For each of 15 sheets that contain zirconium, the table shows the minimum direct gap, electron affinity and ionisation energy. These are calculated values (LDA, GPAW). The structures come from an earlier relaxation with r2SCAN+D3(BJ).

```
crystal             form  minimum direct gap (eV)  electron affinity (eV)  ionisation energy (eV)
ZrSn3Se8        2 layers                    0.188                    5.96                    6.14
ZrHfSe4         2 layers                    0.307                    5.45                    5.75
Zr2Se3S         2 layers                    0.394                    5.55                    5.89
ZrHf2Se6    single layer                    0.489                    5.32                    5.73
ZrHfSe2S2       2 layers                    0.503                    5.54                    6.02
ZrSe3       single layer                    0.503                    4.99                    5.44
ZrHfSe3S    single layer                    0.553                    5.46                    5.91
ZrHf2Se2S4  single layer                    0.876                    5.37                    6.17
ZrHfS4          2 layers                    0.940                    5.63                    6.57
Zr2Hf3S10   single layer                    1.011                    5.56                    6.56
ZrS3            2 layers                    1.042                    5.16                    6.13
Zr2HfSe6        3 layers                    1.085                    5.43                    5.80
ZrSn3S8     single layer                    1.089                    6.16                    6.78
ZrHfSn2S8       2 layers                    1.393                    5.67                    6.79
ZrPbBr6         2 layers                    2.604                    4.52                    7.12
```

Of all entries, ZrPbBr6 has the largest minimum direct gap (2.604 eV) and ZrSn3Se8 the smallest minimum direct gap (0.188 eV). There is a clear tendency here. Where the ionisation energy is higher, the minimum direct gap is usually larger too. ZrSn3Se8 and Zr2HfSe6 run the other way. The ionisation energy of ZrSn3Se8, at 6.14 eV, is higher than the 5.80 eV of Zr2HfSe6, yet the minimum direct gap of ZrSn3Se8 is smaller, at 0.188 eV against 1.085 eV. In the table, 9 crystals contain selenium. Their mean minimum direct gap is 0.544 eV, compared with 1.347 eV for the rest.